Values of lattice parameter c, static permittivity and refractive index are given for 6 crystals of space group P-31m. All were calculated with PBEsol in Quantum ESPRESSO 7.5.

```
crystal   c (Å)  static relative permittivity  long-wavelength refractive index
CaSb2O6  5.0202                          9.76                               1.9
Li2HfF6  4.6182                          8.90                               1.5
CdAs2O6  4.8894                         11.45                               2.1
BaSb2O6  5.7761                          9.99                               1.9
Li2ZrF6  4.6372                          9.69                               1.5
SrBi2O6  5.3297                         11.76                               2.1
```

The highest static permittivity in the table belongs to SrBi2O6 (11.76), the lowest static permittivity to Li2HfF6 (8.90). Crystals with a higher static permittivity tend to have a higher refractive index. CaSb2O6 and Li2ZrF6 have nearly the same static permittivity (9.76 and 9.69), but their refractive index differs clearly: 1.9 and 1.5.